**Calculated gap between filled and empty levels and defect formation energy of point defects in crystals that contain titanium**

This report covers 8 point defects in crystals that contain titanium. Their gap between filled and empty levels and defect formation energy were obtained from PBE calculations carried out in CP2K 2026.2 and are given in the following table.

```json
[
  {"crystal": "Ti2Si3C5", "crystal structure": "R3m", "defect": "Ti vacancy (site 1 of 2), cell of 39 atoms", "gap between filled and empty levels (eV)": 0.302, "defect formation energy (eV)": 7.046},
  {"crystal": "ZrTiPb2O6", "crystal structure": "P4mm", "defect": "Pb vacancy (site 2 of 2), cell of 29 atoms", "gap between filled and empty levels (eV)": 0.568, "defect formation energy (eV)": 4.066},
  {"crystal": "HfTi3O8", "crystal structure": "P-4m2", "defect": "Hf-on-Ti antisite (site 2 of 2), cell of 48 atoms", "gap between filled and empty levels (eV)": 2.147, "defect formation energy (eV)": -1.536},
  {"crystal": "HfTiO4", "crystal structure": "P-42_1m", "defect": "Ti-on-Hf antisite, cell of 24 atoms", "gap between filled and empty levels (eV)": 2.286, "defect formation energy (eV)": 1.808},
  {"crystal": "BaSrTi2O6", "crystal structure": "R3m", "defect": "Sr interstitial, cell of 31 atoms", "gap between filled and empty levels (eV)": 0.000, "defect formation energy (eV)": 4.907},
  {"crystal": "Hf3TiO8", "crystal structure": "I-42m", "defect": "Ti interstitial, cell of 25 atoms", "gap between filled and empty levels (eV)": 0.242, "defect formation energy (eV)": 1.896},
  {"crystal": "TiSiO4", "crystal structure": "Cmmm", "defect": "Si-on-Ti antisite, −2% biaxial strain in the (001) plane, cell of 24 atoms", "gap between filled and empty levels (eV)": 1.234, "defect formation energy (eV)": 1.440},
  {"crystal": "ZrHfTi2O8", "crystal structure": "Pm", "defect": "Hf-on-Ti antisite (site 1 of 2), cell of 24 atoms", "gap between filled and empty levels (eV)": 3.416, "defect formation energy (eV)": -1.327}
]
```

Among all entries, the gap between filled and empty levels is largest for the Hf-on-Ti antisite in ZrHfTi2O8, with 3.416 eV, and smallest for the Sr interstitial in BaSrTi2O6, with 0.000 eV. Crystals with a higher defect formation energy tend to have a smaller gap between filled and empty levels, although the relation is not strict. The Ti vacancy in Ti2Si3C5 and the Sr interstitial in BaSrTi2O6 form an exception: the higher defect formation energy belongs to the Ti vacancy in Ti2Si3C5 (7.046 eV, compared with 4.907 eV), whereas its gap between filled and empty levels (0.302 eV) is larger than that of the Sr interstitial in BaSrTi2O6 (0.000 eV). A distinction can be drawn between the 4 crystals that contain hafnium, with a mean gap between filled and empty levels of 2.023 eV, and the rest, with 0.526 eV.

The defect energies are stated for neutral defects, with atoms exchanged with the pure elements.